### Results for crystals with the cubic perovskite structure that contain fluorine: density, Young's modulus and Poisson's ratio

The table gives density, Young's modulus and Poisson's ratio of 10 crystals with the cubic perovskite structure that contain fluorine. These are calculated values, obtained with PBEsol in ABINIT.

| crystal | density (g/cm³) | Young's modulus (GPa) | Poisson's ratio |
|---|---|---|---|
| BaLiF3 | 5.370 | 119.0 | 0.2467 |
| NaMgF3 | 2.893 | 111.8 | 0.2507 |
| LiMgF3 | 2.520 | 106.7 | 0.2630 |
| MgAgF3 | 5.226 | 101.9 | 0.3064 |
| CsCdF3 | 5.641 | 70.4 | 0.3181 |
| CsSrF3 | 4.328 | 57.2 | 0.2867 |
| CsHgF3 | 6.746 | 48.0 | 0.3595 |
| CsPbF3 | 5.900 | 46.2 | 0.3302 |
| RbSnF3 | 4.244 | 41.2 | 0.3478 |
| KSnF3 | 3.544 | 37.0 | 0.3599 |

The trend is negative. Crystals whose Poisson's ratio is higher usually show a lower Young's modulus. The trend fails for MgAgF3 and CsSrF3. Of the two, MgAgF3 has the higher Poisson's ratio, at 0.3064 against 0.2867. Yet its Young's modulus of 101.9 GPa is higher than the 57.2 GPa of CsSrF3.